Calculated lattice parameter a and density for crystals of space group Fm-3m that contain fluorine

The 13 crystals of space group Fm-3m that contain fluorine in this table are compared by lattice parameter a and density. The calculations used LDA and were run in VASP 6.6.1. The mean atomic masses are determined by the formulas, not by the calculations.

| crystal | a (Å) | mean atomic mass (u) | density (g/cm³) |
|---|---|---|---|
| Rb2LiNbF6 | 8.12 | 38 | 4.8 |
| K2LiAsF6 | 7.98 | 27 | 3.6 |
| SiH8N2F6 | 7.87 | 10 | 2.4 |
| Cs2YTlF6 | 9.38 | 67 | 5.4 |
| Rb2NbF6 | 8.34 | 42 | 4.3 |
| MgZrF6 | 7.86 | 29 | 3.1 |
| K3YF6 | 9.05 | 32 | 2.9 |
| Cs3BiF6 | 9.82 | 72 | 5.1 |
| Na3ScF6 | 8.12 | 23 | 2.8 |
| K2LiAlF6 | 7.64 | 23 | 3.4 |
| CaPbF6 | 8.50 | 45 | 3.9 |
| ZrF6 | 7.48 | 29 | 3.3 |
| TlCuF6 | 7.94 | 48 | 5.1 |

With some exceptions, the crystals with larger lattice parameters a are also those with higher mean atomic masses. The tendency does not hold for K3YF6 and TlCuF6. The lattice parameter a of K3YF6, 9.05 Å, is larger than that of TlCuF6, 7.94 Å, but its mean atomic mass, 32 u, is lower than the 48 u of TlCuF6.

Of the crystals listed, Cs3BiF6 has the largest lattice parameter a, 9.82 Å, and ZrF6 has the smallest, 7.48 Å. Compare SiH8N2F6 and TlCuF6. Their lattice parameters a, 7.87 Å and 7.94 Å, are close, while their mean atomic masses, 10 u and 48 u, differ markedly.

Calculations of this kind do not show whether all of these crystals can be made. Some of them exist only on paper.